Calculations with PET-OMat-S in UPET gave the maximum zone-centre phonon frequency without LO shift and Poisson's ratio of 18 crystals of space group R-3, which are collected in the table.

```
crystal,"max. phonon at Γ, no LO shift (cm⁻¹)",Poisson's ratio
MgRuO3,600.65,0.3494
Ti2AlFeO6,671.68,0.3466
La2AlRuO6,706.60,0.3441
V6WN7,700.84,0.3366
MgCdC2S6,876.99,0.3288
LiNbO3,750.71,0.3261
CaPtB2O6,1234.47,0.3244
CdCoC2S6,852.80,0.3230
NbAg2BiO6,689.65,0.3229
MgTiSe3,283.41,0.3111
TaW6,195.29,0.3104
AlRuBi2O6,650.71,0.3004
Co6Ir,234.28,0.2573
FeNi3S8,408.88,0.2532
Li2TaPO6,902.28,0.2171
Li2TaSbO6,831.21,0.2167
Li2TaAsO6,843.58,0.2164
NbAl10Mo,376.38,0.1967
```

No clear connection between the maximum zone-centre phonon frequency without LO shift and the Poisson's ratio is apparent in these data. Averaged over the 10 crystals that contain oxygen, the maximum zone-centre phonon frequency without LO shift is 788.15 cm⁻¹, against 491.11 cm⁻¹ for the remaining crystals. The series Li2TaPO6 902.28 cm⁻¹, Li2TaAsO6 843.58 cm⁻¹, Li2TaSbO6 831.21 cm⁻¹ replaces one element by the next heavier member of its group each time. The maximum zone-centre phonon frequency without LO shift decreases at every step.